**Crystals of space group R-3m that contain tungsten: density and mean nearest-neighbour distance**

For 9 crystals of space group R-3m that contain tungsten I computed the density and mean nearest-neighbour distance with PBEsol in VASP, and the results are collected in the table below. The mean atomic mass is included for reference and follows from the formula, not from any calculation.

| crystal | density (g/cm³) | mean nearest-neighbour distance (Å) | mean atomic mass (u) |
|---|---|---|---|
| Al4WC5 | 6.02 | 2.1165 | 35.18 |
| TiCo4W | 11.07 | 2.4316 | 77.91 |
| NbWSi2 | 8.64 | 2.5032 | 83.23 |
| MnW | 14.56 | 2.6058 | 119.39 |
| NiW | 15.08 | 2.6458 | 121.27 |
| CoW | 15.33 | 2.6213 | 121.39 |
| W2Mo3 | 13.70 | 2.6915 | 131.11 |
| TiW4 | 16.70 | 2.7071 | 156.65 |
| NbW3 | 16.20 | 2.7629 | 161.11 |

Of all the entries, NbW3 shows the largest mean nearest-neighbour distance (2.7629 Å) and Al4WC5 the smallest (2.1165 Å). On the whole, a larger mean nearest-neighbour distance goes along with a higher mean atomic mass in this set. This does not hold for NiW and CoW: the mean nearest-neighbour distance of NiW is larger (2.6458 Å compared with 2.6213 Å), but its mean atomic mass is lower, 121.27 u against 121.39 u.